### Calculated electron affinity, ionisation energy and minimum direct gap of films that contain cadmium

Table 1 lists the electron affinity, ionisation energy and minimum direct gap of 6 films that contain cadmium. I calculated all values with rSCAN in VASP. Before these calculations, I had relaxed all structures with r2SCAN.

| crystal | crystal structure | film | electron affinity (eV) | ionisation energy (eV) | minimum direct gap (eV) |
|---|---|---|---|---|---|
| BaCdAsF(100) | P4/nmm | 4.4 Å | 2.7 | 3.8 | 1.05 |
| BeCd4Te3Se2(010) | Cm | 8.7 Å | 3.9 | 5.8 | 1.97 |
| CdPbSe2(10-10) | P6_3mc | 11.0 Å | 3.9 | 5.6 | 1.69 |
| HgCdTe2(11-20) | P3m1 | 9.2 Å | 4.1 | 5.5 | 1.44 |
| CdCl2(001) | Pnnm | 7.8 Å | 4.7 | 8.1 | 3.44 |
| CdO(110) | zinc blende | 7.2 Å | 5.1 | 5.9 | 0.86 |

The ionisation energy ranges from 3.8 eV for BaCdAsF(100) to 8.1 eV for CdCl2(001). On the whole, the electron affinity rises with the ionisation energy: where the ionisation energy is higher, the electron affinity is mostly larger too. An exception is BeCd4Te3Se2(010): its ionisation energy of 5.8 eV is higher than that of HgCdTe2(11-20) (5.5 eV), but its electron affinity is smaller, 3.9 eV compared with 4.1 eV.